## Calculated longitudinal speed of sound, transverse speed of sound and Poisson's ratio of crystals that contain oxygen

The table lists the longitudinal speed of sound, transverse speed of sound and Poisson's ratio of 11 crystals that contain oxygen, calculated with CHGNet 0.3.0 in the chgnet package.

| crystal | structure | longitudinal speed of sound (km/s) | transverse speed of sound (km/s) | Poisson's ratio |
|---|---|---|---|---|
| FeCuSO | P3m1 | 4.231 | 1.0 | 0.4693 |
| CoCO3 | R-3c | 3.808 | 1.1 | 0.4510 |
| TiZn4SiO8 | F-43m | 6.691 | 2.8 | 0.3952 |
| Ba3PbO | Pm-3m | 2.689 | 1.2 | 0.3746 |
| NbPbNO2 | P4/mmm | 5.505 | 2.7 | 0.3464 |
| BaNbO3 | cubic perovskite | 5.636 | 2.8 | 0.3416 |
| La2TiFeO6 | P4/mmm | 6.157 | 3.0 | 0.3408 |
| SnPbO3 | cubic perovskite | 4.881 | 2.5 | 0.3209 |
| Cs3ScV2O8 | P-3m1 | 3.783 | 2.0 | 0.3176 |
| VIn2PO8 | Amm2 | 4.721 | 2.4 | 0.3170 |
| MgTiO3 | Imma | 8.857 | 4.8 | 0.2936 |

For most crystals in the table, a higher transverse speed of sound is accompanied by a higher longitudinal speed of sound. Against this tendency, the longitudinal speed of sound of Ba3PbO (2.689 km/s) is lower than that of FeCuSO (4.231 km/s), even though the transverse speed of sound of Ba3PbO (1.2 km/s) is higher than that of FeCuSO (1.0 km/s). Of the crystals listed, 3 contain titanium. Their mean longitudinal speed of sound is 7.235 km/s, against 4.407 km/s for the remaining entries. Among the listed crystals, the longitudinal speed of sound of MgTiO3 is highest and that of Ba3PbO is lowest, with 8.857 km/s and 2.689 km/s respectively.